The table below lists Debye temperature, elastic constant C11 and longitudinal speed of sound for 17 crystals of three elements, calculated with PET-OMAD-S in UPET.

```
crystal                elastic Debye temperature (K)  C11 (GPa)  longitudinal speed of sound (km/s)
RbInTe2 (I4/mcm)                                 131       21.3                               2.213
CaInGe (P-62m)                                   216       71.0                               3.723
SnPb6S7 (R-3)                                    209       86.7                               3.433
Ba2HfSe4 (I4/mmm)                                215      108.9                               3.726
NaScS2 (R-3m)                                    433      116.0                               5.990
Al3BAs4 (R3m)                                    387      130.4                               5.749
MgScAu2 (Heusler)                                242      132.0                               3.772
LuAuSn (half-Heusler)                            212      138.5                               3.513
AlBAs2 (P-4m2)                                   440      165.8                               6.105
SiSn2C5 (R3m)                                    415      206.9                               6.148
Hf2SN (P4/mmm)                                   378      302.2                               5.088
Co3PdSi4 (R3)                                    523      335.7                               6.793
HfAlC2 (P4/mmm)                                  532      402.1                               6.505
TiMoN2 (R-3m)                                    624      440.7                               7.790
Hf2NbC3 (I4/mmm)                                 551      457.8                               6.401
TaNbN2 (P-6)                                     563      458.7                               6.709
HfTiN2 (P4/nmm)                                  581      468.0                               6.654
```

- HfTiN2 has the highest elastic constant C11 here, at 468.0 GPa, and RbInTe2 the lowest, at 21.3 GPa.
- On the whole, the elastic constant C11 rises with the Debye temperature: where the Debye temperature is higher, the elastic constant C11 is mostly higher too.
- For NaScS2 and LuAuSn the order is different: NaScS2 has the higher Debye temperature (433 K versus 212 K), while its elastic constant C11 (116.0 GPa) is lower than that of LuAuSn (138.5 GPa).
- Taking the 4 crystals that contain nitrogen separately, their mean elastic constant C11 comes to 417.4 GPa, while the others average 182.5 GPa.